The table below lists the bulk modulus and formation energy of 12 crystals that contain potassium, as calculated with MACE-MPA-0 in MACE 0.3.16.

| crystal | structure | bulk modulus (GPa) | formation energy (eV/atom) |
|---|---|---|---|
| KBaNbPbO6 | F-43m | 126 | -2.226 |
| K2TiO3 | Immm | 74 | -2.147 |
| K3TaNb2O9 | Cm | 103 | -2.673 |
| Rb2KAuO | P4/mmm | 15 | -0.756 |
| KLi2AuO2 | P1 | 29 | -1.292 |
| KTl2Bi3S6 | C2/m | 39 | -0.564 |
| KNb2BiO6 | Pmm2 | 114 | -2.218 |
| KBaHfNbO6 | F-43m | 162 | -3.075 |
| K3NaTe2O6 | P-3 | 27 | -1.640 |
| CsKI2 | P-3m1 | 10 | -1.628 |
| KSrTaNbO6 | F-43m | 168 | -2.875 |
| K3AuO | Pm-3m | 18 | -0.805 |

There is a tendency for bulk modulus and formation energy to run in opposite directions: a higher bulk modulus generally comes with a lower formation energy. The tendency has exceptions. One is KTl2Bi3S6, which has a higher bulk modulus than CsKI2 (39 GPa against 10 GPa) but a formation energy of -0.564 eV/atom, higher than the -1.628 eV/atom of CsKI2. Of all the crystals listed, KSrTaNbO6 has the highest bulk modulus (168 GPa) and CsKI2 the lowest (10 GPa). The 5 crystals that contain niobium have a mean bulk modulus of 135 GPa, the others one of 30 GPa.